### Point defects in crystals that contain bismuth, calculated distance to the site's neighbours, change in volume per atom and maximum gap near the Fermi level

The following distance to the site's neighbours, change in volume per atom and maximum gap near the Fermi level of 11 point defects in crystals that contain bismuth come from calculations I ran in the unnamed plane-wave code with r2SCAN+rVV10.

```
crystal      crystal structure                      defect  mean distance to neighbours (Å)  change in volume (%)  max. gap near the Fermi level (eV)
BiFeO3                     R3c  Te-doped, cell of 30 atoms                            2.236                  1.02                               1.545
AgBiAsI                    R3m                       25% S                            2.997                 -0.32                               0.569
Bi4Sb2Te9                 C2/m  Sc-doped, cell of 30 atoms                            2.970                 -0.51                               0.873
SiBi4Te7                 P-3m1  Pb-doped, cell of 48 atoms                            3.210                 -0.69                               0.657
Bi2SeO2                 I4/mmm  Ga-doped, cell of 25 atoms                            1.896                 -0.95                               0.940
GeBi4Te7                 P-3m1   S-doped, cell of 36 atoms                            2.761                 -0.96                               0.728
Bi4Sb2Te8S                C2/m  Sn-doped, cell of 30 atoms                            3.056                 -1.12                               0.326
BiSbTe2Se                   P1  Sn-doped, cell of 30 atoms                            2.986                 -1.23                               0.365
GeSnBi4Te8                C2/m  Sb-doped, cell of 28 atoms                            3.010                 -1.53                               0.464
BiSb5Te6Se3                 Cm  Zn-doped, cell of 30 atoms                            2.935                 -1.67                               0.487
BaBiO3                    C2/m                    12.5% As                            1.893                 -2.67                               0.365
```

I see a general tendency for maximum gap near the Fermi level and change in volume per atom to increase together. Ga-doped Bi2SeO2 and AgBiAsI with 25% S go against this: Ga-doped Bi2SeO2 has the larger maximum gap near the Fermi level of the two (0.940 eV against 0.569 eV), yet its change in volume per atom is smaller (-0.95 % against -0.32 %). At the top end of change in volume per atom is Te-doped BiFeO3 with 1.02 %. At the bottom end is BaBiO3 with 12.5% As with -2.67 %.